This table collects G0W0@r2SCAN results for the band gaps of 13 crystals that contain gallium. I performed the calculations with VASP. The structures used here had been relaxed beforehand with r2SCAN, a different method. The column of mean atomic masses reflects only the composition given by each formula, not the calculations.

| crystal | mean atomic mass (u) | band gap (eV) |
|---|---|---|
| LiGaO2 (I4_1/amd) | 27 | 5.82 |
| AlGa4In3P8 (Pm) | 56 | 1.85 |
| GaInCdO4 (R3m) | 52 | 2.02 |
| Al3GaSb4 (P-43m) | 80 | 1.21 |
| Sc2GaIn2N5 (R3m) | 46 | 1.98 |
| Ga7As3P4 (R3m) | 60 | 1.88 |
| Ga5SbAsP3 (R3m) | 64 | 0.82 |
| GaInAg2S4 (I-42m) | 66 | 1.47 |
| Ga4AsP3 (R3m) | 56 | 2.00 |
| Sc2GaInN4 (C2/m) | 41 | 2.92 |
| Ga2GeSe (I-42d) | 73 | 1.38 |
| Al2Ga3P5 (Imm2) | 42 | 2.29 |
| GaIn6P7 (R3) | 70 | 1.48 |

At the upper end of the band gap values lies LiGaO2 with 5.82 eV. At the lower end lies Ga5SbAsP3 with 0.82 eV. I observe a tendency for the mean atomic mass to decrease as the band gap increases, with some exceptions. An exception is found for Ga2GeSe and Ga5SbAsP3: the band gap of Ga2GeSe is larger (1.38 eV against 0.82 eV), yet its mean atomic mass is higher (73 u against 64 u).